We begin with a table of 13 crystals that contain iron and their density of states near the Fermi level and maximum atomic spin moment. The values come from calculations with PBE, carried out in GPAW 26.7.0. These calculations start from structures that had been relaxed with PBEsol, not with the method used for the values themselves.

| crystal | structure | DOS within 0.2 eV of the Fermi level (states/eV per atom) | max. spin moment of an atom (μB) |
|---|---|---|---|
| MnFeB2 | P2_1/m | 0.5 | 1.6 |
| In8CdFe | C222 | 0.6 | 1.7 |
| Fe7W | Im-3m | 0.6 | 2.4 |
| GaIn2FeTe6 | P-6m2 | 0.6 | 2.1 |
| FeCo3Si4 | R3 | 0.7 | 0.3 |
| MnFePb4 | I422 | 0.7 | 3.1 |
| In2Fe3 | R-3m | 0.8 | 2.1 |
| FePt | I4_1/amd | 0.9 | 2.8 |
| Fe4SbAs | P4mm | 0.9 | 2.5 |
| FeCo3 | Pmmm | 1.0 | 2.5 |
| Fe4N | P-43m | 1.2 | 1.8 |
| V2FeAu | P4/mmm | 1.4 | 1.2 |
| Mn2Fe5Ni | Amm2 | 1.5 | 2.1 |

Among the crystals in the table, Mn2Fe5Ni has the highest density of states near the Fermi level (1.5 states/eV per atom), and MnFeB2 has the lowest density of states near the Fermi level (0.5 states/eV per atom). The maximum atomic spin moment and the density of states near the Fermi level seem to vary independently of each other in this table.